**Table: density of states near the Fermi level and maximum shift of a host atom of germanium interstitials**

This table covers 9 germanium interstitials. It shows density of states near the Fermi level and maximum shift of a host atom. These were computed with PBEsol, using the unnamed code.

| crystal | crystal structure | defect | DOS within 0.4 eV of the Fermi level (states/eV per atom) | max. shift of a host atom (Å) |
|---|---|---|---|---|
| MgGeSbN | P3m1 | Ge interstitial, cell of 37 atoms | 0.144 | 3.71 |
| Si7Ge4C | Cm | Ge interstitial, cell of 37 atoms | 0.103 | 2.07 |
| PdGe | Pnma | Ge interstitial, cell of 33 atoms | 0.318 | 2.00 |
| Si4GeC3 | Amm2 | Ge interstitial, cell of 49 atoms | 0.106 | 1.35 |
| Ge | R-3 | Ge interstitial, cell of 33 atoms | 0.268 | 1.07 |
| GeSnAsP | Cm | Ge interstitial, cell of 37 atoms | 0.282 | 1.01 |
| GeSb2Se4 | R-3m | Ge interstitial, +1.5% biaxial strain in the (0001) plane, cell of 29 atoms | 0.413 | 0.63 |
| Th2SiGe | Pmc2_1 | Ge interstitial, cell of 33 atoms | 0.707 | 0.57 |
| Zr5TaGe4 | P4/m | Ge interstitial, cell of 31 atoms | 0.505 | 0.54 |

The highest density of states near the Fermi level in the table belongs to the Ge interstitial in Th2SiGe. The lowest belongs to the Ge interstitial in Si7Ge4C. Maximum shift of a host atom and density of states near the Fermi level tend to move in opposite directions. Where the maximum shift of a host atom is larger, the density of states near the Fermi level is usually lower. The Ge interstitial in PdGe and the Ge interstitial in Ge are one exception. The maximum shift of a host atom of the Ge interstitial in PdGe is larger (2.00 Å against 1.07 Å). But its density of states near the Fermi level is higher (0.318 states/eV per atom against 0.268 states/eV per atom).